### Maximum atomic spin moment and maximum gap near the Fermi level of point defects in crystals that contain sulfur

This table holds calculated maximum atomic spin moment and maximum gap near the Fermi level for 7 point defects in crystals that contain sulfur. The calculations used RPBE and were run in SIESTA 5.4.2. Relaxation of the structures was done earlier with PBE, not with the method used here.

| crystal | crystal structure | defect | max. spin moment of an atom (μB) | max. gap near the Fermi level (eV) |
|---|---|---|---|---|
| FeS2 | Pnnm | Br-doped, +2% biaxial strain in the (001) plane, cell of 24 atoms | 0.28 | 0.3 |
| PtSn2Se2S4 | – | P-doped, sheet, cell of 27 atoms | 0.50 | 0.8 |
| LiCrSeS | R3m | Li interstitial, cell of 29 atoms | 3.09 | 0.9 |
| Ge2Se3S | C2 | Br-doped, +2% biaxial strain in the (100) plane, cell of 36 atoms | 0.15 | 1.0 |
| Al4Te2SeS | Pm | As-doped, cell of 32 atoms | 0.50 | 1.2 |
| MgZnSeS | Pmm2 | As-doped, cell of 32 atoms | 0.57 | 1.4 |
| ZnS | wurtzite | H interstitial, −0.5% biaxial strain in the (0001) plane, cell of 37 atoms | 0.33 | 2.0 |

For these crystals, the maximum gap near the Fermi level and the maximum atomic spin moment appear unrelated. For the H interstitial in ZnS the maximum gap near the Fermi level is 2.0 eV, the largest value here. For Br-doped FeS2 it is 0.3 eV, the smallest value.